Point defects in crystals that contain nickel: maximum shift of a host atom, defect formation energy and outward shift of the neighbours

Calculations with MACE-MPA-0 in MACE gave the maximum shift of a host atom, defect formation energy and outward shift of the neighbours of the 9 point defects in crystals that contain nickel listed here.

| crystal | crystal structure | defect | max. shift of a host atom (Å) | defect formation energy (eV) | mean outward shift of neighbours (Å) |
|---|---|---|---|---|---|
| NiCuPt | half-Heusler | Pt vacancy, cell of 23 atoms | 0.798 | -0.15 | -0.80 |
| Zr3Ni3Sb4 | I-43d | Ni vacancy, cell of 39 atoms | 0.080 | 1.14 | -0.06 |
| SrNi2Ge | P6_3/mmc | Ni-on-Ge antisite, cell of 32 atoms | 0.044 | 1.51 | -0.03 |
| Al4NiRhRu2 | Pmm2 | Ni-on-Al antisite (next to 6 Al, 2 Rh and 6 Ru), cell of 32 atoms | 0.034 | 2.18 | -0.02 |
| TiAl2CoNi2 | Amm2 | Ni vacancy (next to 6 Al, 2 Co, 4 Ni and 2 Ti), cell of 23 atoms | 0.090 | 1.32 | -0.01 |
| Th2Ni17 | P6_3/mmc | Ni vacancy (14-fold site), cell of 37 atoms | 0.188 | 0.78 | -0.01 |
| V2CoNiSi2 | R3m | V-on-Si antisite (next to 1 Co and 3 Ni), cell of 24 atoms | 0.044 | 2.98 | 0.04 |
| NiSbS | P2_13 | Sb-on-S antisite, cell of 24 atoms | 0.132 | 1.01 | 0.11 |
| CoNi2Si6 | P-3m1 | Co-on-Si antisite (next to 4 Ni), cell of 36 atoms | 0.194 | -0.08 | 0.13 |

No crystal in the table exceeded the Pt vacancy in NiCuPt in maximum shift of a host atom, which came to 0.798 Å, and none fell below the Ni-on-Al antisite in Al4NiRhRu2, at 0.034 Å. Crystals with a larger maximum shift of a host atom tended to have a lower defect formation energy. The tendency did not hold for the Ni vacancy in TiAl2CoNi2 and the Ni vacancy in Zr3Ni3Sb4. With a larger maximum shift of a host atom (0.090 Å against 0.080 Å), the Ni vacancy in TiAl2CoNi2 nevertheless had the higher defect formation energy of the two (1.32 eV against 1.14 eV).

Each defect was neutral, and its energy was referred to atoms exchanged with the pure elements.